In a series of UPET 0.3.1 calculations with PET-MAD-S 1.6, the longitudinal speed of sound, elastic constant C12 and minimum optical phonon frequency were determined for 11 crystals of four elements, and the table summarizes the outcome.

```
crystal,structure,longitudinal speed of sound (km/s),C12 (GPa),min. optical phonon at Γ (cm⁻¹)
ZrTaNb2N4,R3m,6.2,160.3,92.59
Sc2AlGa3N6,P3m1,8.5,148.5,86.09
CdHgSeS,P3m1,3.3,44.8,31.01
Ga4Sb2AsP,P3m1,4.5,37.1,42.95
Zn2Cd3HgS6,P3m1,4.1,49.3,21.74
AlIn2Sb2N,I-4m2,4.2,44.6,45.45
Zr2Mo2SiC3,P6_3mc,7.1,148.9,58.71
LuYSe2F2,R-3m,4.4,44.9,45.27
AlGa2BiAs2,I-4m2,4.3,25.4,60.75
MgZn3Te2Se2,P3m1,3.9,32.3,35.24
Sc2AgSnN4,P-6m2,6.2,148.3,89.32
```

- The minimum optical phonon frequency spans a range from 21.74 cm⁻¹ for Zn2Cd3HgS6 up to 92.59 cm⁻¹ for ZrTaNb2N4.
- As a rule, though not without exceptions, the crystals with a higher longitudinal speed of sound are also those with a higher minimum optical phonon frequency.
- One pair that departs from this trend is Sc2AlGa3N6 and ZrTaNb2N4. Although the longitudinal speed of sound of Sc2AlGa3N6 is higher (8.5 km/s compared with 6.2 km/s), its minimum optical phonon frequency of 86.09 cm⁻¹ is lower than the 92.59 cm⁻¹ found for ZrTaNb2N4.
- For the 4 crystals that contain nitrogen, the mean minimum optical phonon frequency is 78.36 cm⁻¹, and for all other crystals in the table it is 42.24 cm⁻¹.